Table of defect formation energy, maximum shift of a host atom and outward shift of the neighbours for point defects in crystals that contain niobium

The following table contains the defect formation energy, maximum shift of a host atom and outward shift of the neighbours of 6 point defects in crystals that contain niobium. None of the values are measured. They were obtained from calculations with SevenNet-l3i5 in SevenNet.

| crystal | crystal structure | defect | defect formation energy (eV) | max. shift of a host atom (Å) | mean outward shift of neighbours (Å) |
|---|---|---|---|---|---|
| Na2TaNbO6 | R-3 | Na-on-Nb antisite, cell of 40 atoms | 12.1 | 0.375 | 0.2 |
| K3TaNb2O9 | P4mm | Nb vacancy (site 2 of 2), cell of 29 atoms | 15.9 | 0.282 | 0.1 |
| TiNb3N4 | P-6m2 | Nb vacancy (site 1 of 2), cell of 31 atoms | 3.9 | 0.112 | 0.1 |
| NbSbO5 | Cc | O vacancy (next to 2 Sb), cell of 27 atoms | 2.1 | 0.355 | 0.0 |
| Nb2PtIrMo4 | Pm | Mo-on-Nb antisite (site 2 of 2), cell of 32 atoms | 0.6 | 0.073 | 0.0 |
| NbWSi4 | C2/m | W-on-Nb antisite, cell of 36 atoms | 0.6 | 0.039 | 0.0 |

In general, the maximum shift of a host atom is larger where the defect formation energy is higher, with some exceptions. A case that does not fit is that of the Nb vacancy in K3TaNb2O9 and the Na-on-Nb antisite in Na2TaNbO6. The defect formation energy is 15.9 eV for the Nb vacancy in K3TaNb2O9 and 12.1 eV for the Na-on-Nb antisite in Na2TaNbO6, and the maximum shift of a host atom is 0.282 Å and 0.375 Å, so the crystal with the higher defect formation energy here has the smaller maximum shift of a host atom.

All defects considered here are neutral. Their energies are given for atoms exchanged with the pure elements.